**The formation energy, density and effective hole mass of crystals of space group I-4m2**

The table brings together 11 crystals of space group I-4m2 and their formation energy, density and effective hole mass, every figure the result of a calculation with PBEsol, run in ABINIT.

```
crystal     formation energy (eV/atom)  density (g/cm³)  hole mass (mₑ)
Al2InAsP2                        -0.40            3.713             0.2
YScP2O8                          -3.05            4.019             2.7
AlIn2P3                          -0.32            4.093             0.2
ScNbSiGeO8                       -2.67            4.715             3.2
Zn2CdSe2S                        -0.66            5.210             0.2
Cu2AgI3                          -0.29            5.911             0.4
Zn2HgSe2S                        -0.53            6.215             0.1
HfSi2SnO8                        -2.72            6.222             2.3
NbVBi2O8                         -2.04            6.394             0.7
Zn2HgTe3                         -0.30            6.586             0.1
HfGeO4                           -2.57            7.139             3.8
```

There is no obvious pattern linking the effective hole mass to the density in this set. Averaged over the 3 crystals that contain phosphorus, the density is 3.942 g/cm³. For the others, it is 6.049 g/cm³.